This brief collects calculated values of minimum optical phonon frequency, Young's modulus and Poisson's ratio for 18 crystals of space group Cm that contain carbon. All calculations were done with PET-OMat-S in UPET.

```
crystal,min. optical phonon at Γ (cm⁻¹),Young's modulus (GPa),Poisson's ratio
Zr2Hf3C4N,119.19,410.6,0.21
Si6Ge3C,101.93,149.4,0.21
Si5Ge4PbC2,69.29,133.2,0.23
Ge13C3,47.81,118.2,0.23
Ge3C,62.42,133.7,0.24
Ta2W3MoC6,129.45,527.9,0.24
ScInC3N6,66.57,90.7,0.24
Ta2CrW3C6,128.64,510.8,0.25
Zr5Hf2CN6,103.45,349.1,0.25
Si6SnC,77.10,132.5,0.26
Ta5NbC2N4,147.32,426.2,0.26
TaSi4C5,76.00,290.2,0.26
Ta5VC2N4,130.27,422.1,0.26
Hf2SiC3,127.34,257.7,0.27
Zr2SiC3,165.72,234.8,0.27
Nb3AlC2N2,127.74,282.9,0.31
ZrNb3C2,151.95,176.4,0.34
TaMo3CN,117.78,217.2,0.36
```

On the whole, the Young's modulus and the minimum optical phonon frequency rise together: a higher Young's modulus mostly goes with a higher minimum optical phonon frequency. For Zr2Hf3C4N and ZrNb3C2, the relation is reversed. The Young's modulus of Zr2Hf3C4N is higher (410.6 GPa against 176.4 GPa), but its minimum optical phonon frequency is lower (119.19 cm⁻¹ against 151.95 cm⁻¹). Ta2CrW3C6 and Zr2SiC3 also run against the tendency: Ta2CrW3C6 has the higher Young's modulus (510.8 GPa against 234.8 GPa), yet its minimum optical phonon frequency is lower (128.64 cm⁻¹ against 165.72 cm⁻¹).